Worked example: change in volume per atom and distance to the site's neighbours of point defects in crystals that contain iron

Consider the following 12 point defects in crystals that contain iron. Their change in volume per atom and distance to the site's neighbours were calculated using SevenNet 0.13.0 at the SevenNet-l3i5 level, and the results are given in the table.

| crystal | crystal structure | defect | change in volume (%) | mean distance to neighbours (Å) |
|---|---|---|---|---|
| Fe3Co | P4/mmm | 25% Pd | 2.970 | 2.5602 |
| FeN | I-4m2 | 6.25% Se, +2.4% biaxial strain in the (001) plane | 2.551 | 2.2651 |
| FeNi3 | Cmmm | 16.7% Cu | 2.571 | 2.5193 |
| Ti2FeCo | P4/mmm | 25% Mn | 0.268 | 2.5537 |
| Fe3Re | P6_3/mmc | 16.7% Ti | 0.169 | 2.5619 |
| Fe2CoNiB4 | Pm | 25% Ga | 2.845 | 2.2835 |
| Ba2FeMoO6 | Fm-3m | W-doped, cell of 40 atoms | 0.240 | 1.9637 |
| AlFe3 | Fm-3m | Mo-doped, cell of 32 atoms | −0.498 | 2.5112 |
| Fe2TeSe | P-6m2 | Cl-doped, cell of 32 atoms | 0.769 | 2.7240 |
| LuFe2 | cubic Laves | 12.5% Sc | −0.873 | 2.9722 |
| FeNiB2 | Amm2 | Co-doped, cell of 24 atoms | −0.612 | 2.1150 |
| FeCoSi | P-3m1 | 8.33% Ga, −1.2% biaxial strain in the (0001) plane | 0.514 | 2.6148 |

The change in volume per atom does not follow the distance to the site's neighbours in any obvious way here. Compare FeNi3 with 16.7% Cu and Mo-doped AlFe3. Their distances to the site's neighbours are nearly equal (2.5193 Å and 2.5112 Å), whereas the change in volume per atom is 2.571 % for the one and −0.498 % for the other. Of all the crystals listed, Fe3Co with 25% Pd has the largest change in volume per atom (2.970 %) and LuFe2 with 12.5% Sc the smallest (−0.873 %).